# Elastic constant C33, Poisson's ratio, linear thermal expansion coefficient at 300 K and shear modulus of crystals that contain mercury

Here we look at 8 crystals that contain mercury. For each one, PET-OMAD-S calculations in UPET 0.3.1 gave the elastic constant C33, Poisson's ratio, linear thermal expansion coefficient at 300 K and shear modulus shown in the table.

```
crystal     structure  C33 (GPa)  Poisson's ratio  linear thermal expansion at 300 K (×10⁻⁶/K)  shear modulus (GPa)
K2HgO2         I4/mmm         97             0.29                                        29.90                 14.7
ZnCd2HgTe4      P-4m2         55             0.34                                         5.02                 15.1
ZnCd2HgSe4      P-4m2         68             0.35                                         3.88                 17.1
ZnCd2HgS4       P-4m2         80             0.36                                         4.46                 19.6
ZnHgSe2           R3m        100             0.34                                         4.26                 19.6
ZnHgSe2         P-4m2         74             0.34                                         5.50                 20.7
Zn2HgSe2S       I-4m2         83             0.33                                         5.47                 23.5
BeHgS2            R3m        161             0.31                                         6.30                 30.0
```

Among these crystals, ZnCd2HgSe4 has the smallest linear thermal expansion coefficient at 300 K (3.88 ×10⁻⁶/K) and K2HgO2 the largest (29.90 ×10⁻⁶/K). As a rule, the higher the Poisson's ratio, the smaller the linear thermal expansion coefficient at 300 K, though not without exceptions. Not every pair follows this. For ZnCd2HgS4 and ZnCd2HgSe4 the Poisson's ratio is 0.36 and 0.35, and the linear thermal expansion coefficient at 300 K is 4.46 ×10⁻⁶/K and 3.88 ×10⁻⁶/K, so ZnCd2HgS4 has the higher Poisson's ratio but the larger linear thermal expansion coefficient at 300 K. Not every group series is steady: ZnCd2HgS4 4.46 ×10⁻⁶/K, ZnCd2HgSe4 3.88 ×10⁻⁶/K, ZnCd2HgTe4 5.02 ×10⁻⁶/K. Here the linear thermal expansion coefficient at 300 K neither rises nor falls all the way.